On the mean nearest-neighbour distance and energy above the bulk of sheets that contain selenium

The mean nearest-neighbour distance and energy above the bulk of 10 sheets that contain selenium were calculated with rev-vdW-DF2 by means of CP2K. The values are reported in the table below.

| crystal | form | mean nearest-neighbour distance (Å) | energy above the bulk (J/m²) |
|---|---|---|---|
| CdPSe3 | 2 layers | 2.36 | 0.309 |
| MoSeS | 2 layers | 2.46 | 0.513 |
| HfTiSe2S2 | 2 layers | 2.51 | 0.376 |
| HfSnSe2S2 | 2 layers | 2.60 | 0.337 |
| HfTaSe4 | single layer | 2.63 | 0.405 |
| ZrHf3Se8 | 2 layers | 2.68 | 0.366 |
| In2TeSe | 2 layers | 2.78 | 0.270 |
| GeSb2Se4 | single layer | 2.81 | 0.434 |
| ScSbTeSe2 | 2 layers | 2.83 | 0.627 |
| BiSbSe3 | 3 layers | 2.91 | 0.373 |

For these crystals, knowledge of the mean nearest-neighbour distance gives no clear indication of the energy above the bulk.